The table below gives density of states near the Fermi level and mean nearest-neighbour distance for 7 crystals that contain selenium, all calculated with revPBE using GPAW.

| crystal | structure | DOS within 0.2 eV of the Fermi level (states/eV per atom) | mean nearest-neighbour distance (Å) |
|---|---|---|---|
| CoAuSe2 | R3m | 0.9 | 2.335 |
| FeAuSe2 | R3m | 1.0 | 2.454 |
| CoSe | NiAs type | 1.0 | 2.473 |
| TiSe | NiAs type | 0.7 | 2.622 |
| ZrSe | NiAs type | 0.4 | 2.768 |
| MgSnSe2 | P4/mmm | 0.1 | 2.932 |
| Cd2TeSe | R-3m | 0.3 | 2.957 |

Where the mean nearest-neighbour distance is larger, the density of states near the Fermi level is usually lower. CoSe does not fit the trend. Compared with CoAuSe2, its mean nearest-neighbour distance is larger (2.473 Å against 2.335 Å), while its density of states near the Fermi level is higher (1.0 states/eV per atom against 0.9 states/eV per atom).